Table 1 lists the Debye temperature, density, mean nearest-neighbour distance and bulk modulus of 6 crystals of two elements. I calculated all values with LDA+SOC in the unnamed plane-wave code.

```
crystal           elastic Debye temperature (K)  density (g/cm³)  mean nearest-neighbour distance (Å)  bulk modulus (GPa)
TaPd (R-3m)                                 297             15.3                                2.804               229.3
PtPb2 (fluorite)                            137             13.9                                2.870                92.3
ThAl2 (P6/mmm)                              352              7.1                                2.758                95.1
Y2O3 (P-3m1)                                451              5.8                                2.239               162.9
Y2Se3 (P-3m1)                               197              5.5                                2.797                65.0
Y2S3 (P-3m1)                                266              4.1                                2.679                77.3
```

I find the highest Debye temperature for Y2O3 (451 K) and the lowest Debye temperature for PtPb2 (137 K). As a rule, though not without exception, a crystal with a larger mean nearest-neighbour distance has a lower Debye temperature here. I find a departure from this tendency in TaPd and Y2Se3. The mean nearest-neighbour distance is 2.804 Å for TaPd and 2.797 Å for Y2Se3, so it is larger for TaPd, yet the Debye temperature of TaPd, 297 K, is higher than the 197 K of Y2Se3. In the series Y2O3 451 K, Y2S3 266 K, Y2Se3 197 K, where only one element changes down a group, the Debye temperature falls at every step.